The table below collects the Fermi velocity and density of states near the Fermi level for 15 crystals of space group R3m, computed with LAK in VASP 6.6.1. For the structures, we used ones already relaxed with PBE, a separate method from the one used here. One column doesn't come from the calculations at all. The mean atomic mass follows directly from each formula.

```
crystal   mean Fermi velocity (×10⁵ m/s)  mean atomic mass (u)  DOS within 0.2 eV of the Fermi level (states/eV per atom)
NbVSiC                               3.6                    46                                                       0.88
HfNbSiC                              3.6                    78                                                       0.67
ZrTaSiC                              4.6                    78                                                       0.58
SnPbBiSb                             6.9                   164                                                       0.45
MgIrP2                               5.0                    70                                                       0.43
SnPbBiAs                             7.5                   152                                                       0.40
SnPbBiP                              7.5                   141                                                       0.39
TiNbCN                               6.4                    42                                                       0.34
ZrNbCN                               6.7                    53                                                       0.32
CuSbSe2                              3.2                    86                                                       0.31
CuSbTe2                              3.7                   110                                                       0.30
SiPb3                                6.1                   162                                                       0.26
GePb2C                               5.7                   125                                                       0.24
CuBiTe2                              3.3                   132                                                       0.24
Si2GeC                               6.6                    35                                                       0.19
```

There is no obvious connection in this table between the mean atomic mass of a crystal and its Fermi velocity. Split the table into the 3 crystals that contain copper and the others, and the mean Fermi velocity is 3.4 ×10⁵ m/s for the first group and 5.8 ×10⁵ m/s for the second.